**Calculated elastic constant C11, bulk modulus and Young's modulus of crystals that contain arsenic**

For 10 crystals that contain arsenic, we calculated the elastic constant C11, bulk modulus and Young's modulus with PBEsol, using the unnamed plane-wave code, and gathered the results in the table.

```
crystal,structure,C11 (GPa),bulk modulus (GPa),Young's modulus (GPa)
ScIrAs,P-62m,310.9,178.6,209.95
ZrTiCo2As2,P-4m2,297.7,172.4,236.29
B3AsPN,P3m1,293.4,182.0,271.56
AlIn4As2P3,R3m,113.2,65.0,81.41
GaInAs2,P3m1,103.0,60.3,79.75
K2ZnHgAs2,P-6m2,92.8,31.6,48.17
MgSnAsP,R3m,91.1,50.2,53.49
Ga4Sb3As,P-43m,85.8,54.9,81.86
CdAs2,I4_122,50.8,44.9,52.99
RbGe2AsBr2,P-6m2,48.3,36.1,43.18
```

Of all the crystals here, ScIrAs has the highest elastic constant C11 (310.9 GPa) and RbGe2AsBr2 the lowest (48.3 GPa). A higher elastic constant C11 mostly comes with a higher bulk modulus. Not every crystal fits. K2ZnHgAs2 has an elastic constant C11 of 92.8 GPa and Ga4Sb3As one of 85.8 GPa, so the elastic constant C11 of K2ZnHgAs2 is higher. Yet the bulk modulus of K2ZnHgAs2 is lower: 31.6 GPa against 54.9 GPa.